## Computed values for crystals of space group P4mm: maximum atomic spin moment and volume per atom

The table lists the maximum atomic spin moment and volume per atom of 6 crystals of space group P4mm. All values were calculated with PBE+D3(BJ) in GPAW.

| crystal | max. spin moment of an atom (μB) | volume per atom (Å³) |
|---|---|---|
| Fe4Te3Se | 1.97 | 19.613 |
| Cr4Te3Se | 0.38 | 20.233 |
| Mn4Te3Se | 1.63 | 20.300 |
| Fe2AsCl | 2.29 | 17.639 |
| Fe2PBr | 2.14 | 17.544 |
| Fe2AsI | 2.25 | 19.464 |

Of all entries, the volume per atom of Mn4Te3Se is largest (20.300 Å³). That of Fe2PBr is smallest (17.544 Å³). On the whole, the volume per atom is smaller in crystals whose maximum atomic spin moment is larger. The trend is not without exceptions. Mn4Te3Se is an exception. Its maximum atomic spin moment is larger than that of Cr4Te3Se (1.63 μB against 0.38 μB). Yet its volume per atom, 20.300 Å³, is larger than that of Cr4Te3Se, 20.233 Å³. Of these crystals, 3 contain selenium. Their mean volume per atom is 20.049 Å³. For the others, it is 18.216 Å³.